**Point defects in crystals that contain tellurium: maximum shift of a host atom and outward shift of the neighbours**

Below are 8 point defects in crystals that contain tellurium. For each one the maximum shift of a host atom and outward shift of the neighbours were calculated with r2SCAN+D3(BJ), using the unnamed plane-wave code.

```json
[
  {"crystal": "In2SnTe", "crystal structure": "I-42d", "defect": "In-on-Sn antisite, cell of 32 atoms", "max. shift of a host atom (Å)": 0.05, "mean outward shift of neighbours (Å)": -0.01},
  {"crystal": "Pt5Te2Se8", "crystal structure": "P-3m1", "defect": "Se-on-Pt antisite (site 2 of 3), cell of 45 atoms", "max. shift of a host atom (Å)": 0.15, "mean outward shift of neighbours (Å)": 0.14},
  {"crystal": "MgZn4Te5", "crystal structure": "R3m", "defect": "Zn vacancy (site 3 of 4), cell of 29 atoms", "max. shift of a host atom (Å)": 0.15, "mean outward shift of neighbours (Å)": -0.14},
  {"crystal": "InSb3Te6", "crystal structure": "R3m", "defect": "Sb vacancy (site 3 of 3), cell of 29 atoms", "max. shift of a host atom (Å)": 0.21, "mean outward shift of neighbours (Å)": -0.01},
  {"crystal": "Zr3Te2", "crystal structure": "I4/mmm", "defect": "Zr vacancy (13-fold site), cell of 24 atoms", "max. shift of a host atom (Å)": 0.25, "mean outward shift of neighbours (Å)": -0.04},
  {"crystal": "MoTe2", "crystal structure": "P2_1/m", "defect": "Te vacancy (site 1 of 4), cell of 23 atoms", "max. shift of a host atom (Å)": 0.27, "mean outward shift of neighbours (Å)": -0.05},
  {"crystal": "Mg2Zn3TeSe4", "crystal structure": "R3m", "defect": "Mg vacancy (next to 1 Se and 3 Te), cell of 39 atoms", "max. shift of a host atom (Å)": 0.29, "mean outward shift of neighbours (Å)": -0.26},
  {"crystal": "BiSb3Te6", "crystal structure": "Cm", "defect": "Te vacancy (next to 2 Bi), cell of 29 atoms", "max. shift of a host atom (Å)": 0.32, "mean outward shift of neighbours (Å)": -0.22}
]
```

- The Te vacancy in BiSb3Te6 has the largest maximum shift of a host atom in the table, 0.32 Å. The smallest maximum shift of a host atom belongs to the In-on-Sn antisite in In2SnTe, with 0.05 Å.
- Crystals with a larger outward shift of the neighbours mostly have a smaller maximum shift of a host atom.
- The Zr vacancy in Zr3Te2 has a larger outward shift of the neighbours than the Zn vacancy in MgZn4Te5 (-0.04 Å against -0.14 Å). Yet its maximum shift of a host atom is larger: 0.25 Å against 0.15 Å.